### The calculated effective hole mass and mean nearest-neighbour distance of a set of crystals that contain titanium

Using PBEsol in GPAW 26.7.0, we calculated the effective hole mass and mean nearest-neighbour distance of 11 crystals that contain titanium, and the results are collected in the table below. The mean atomic mass is given by the formula of each crystal, not by the calculations.

```
crystal             hole mass (mₑ)  mean nearest-neighbour distance (Å)  mean atomic mass (u)
ZrTiPb2O6 (P4/mmm)            0.42                               2.1399                  64.9
ZrTiPb2O6 (I4mm)              0.50                               2.0452                  64.9
HfTiPb2O6 (I4mm)              0.50                               2.0590                  73.7
TiPbSeO2 (P4mm)               0.51                               2.1644                  73.2
TiSnPb2O6 (Fm-3m)             0.52                               2.1359                  67.7
HfTiPb2O6 (R3m)               0.60                               2.0608                  73.7
TiAg4S4 (I-42m)               1.20                               2.3997                  67.5
TiGeC2 (P3m1)                 1.28                               1.9994                  36.1
TiGeN2O (Cc)                  1.87                               1.8127                  32.9
TiC2O6 (C222)                 1.97                               1.4198                  18.7
Mg2TiO4 (I-42d)               2.61                               1.8662                  22.9
```

A higher mean atomic mass tends to go with a smaller effective hole mass in this table. One pair that breaks the pattern is HfTiPb2O6 (R3m) and ZrTiPb2O6 (P4/mmm). Although HfTiPb2O6 (R3m) has a higher mean atomic mass (73.7 u, compared with 64.9 u for ZrTiPb2O6 (P4/mmm)), its effective hole mass is larger (0.60 mₑ, compared with 0.42 mₑ).